## The maximum zone-centre phonon frequency without LO shift, isotopically pure lattice thermal conductivity at 300 K and elastic constant C12 of crystals that contain indium

This table holds calculated maximum zone-centre phonon frequency without LO shift, isotopically pure lattice thermal conductivity at 300 K and elastic constant C12 for 6 crystals that contain indium. The method was PET-OMAD-S, run in UPET 0.3.1.

```
crystal             max. phonon at Γ, no LO shift (cm⁻¹)  lattice thermal conductivity at 300 K, single isotopes (W/(m K))  C12 (GPa)
NaInS2 (R-3m)                                        278                                                                 3         35
InTlS2 (R-3m)                                        265                                                                 1         38
InSb (zinc blende)                                   175                                                                14         38
Ga2In5P7 (R3m)                                       353                                                                27         45
AlGa2In2P5 (R3m)                                     433                                                                27         48
ScAl2InN4 (R-3m)                                     713                                                                11        144
```

For ScAl2InN4, the elastic constant C12 is 144 GPa. No other crystal here reaches that. At the other end stands NaInS2, with 35 GPa. In most pairs of crystals, the one with the higher elastic constant C12 also has the higher maximum zone-centre phonon frequency without LO shift. InSb and NaInS2 break the tendency. With 38 GPa, the elastic constant C12 of InSb is higher than the 35 GPa of NaInS2. Its maximum zone-centre phonon frequency without LO shift, 175 cm⁻¹, is lower than the 278 cm⁻¹ of NaInS2.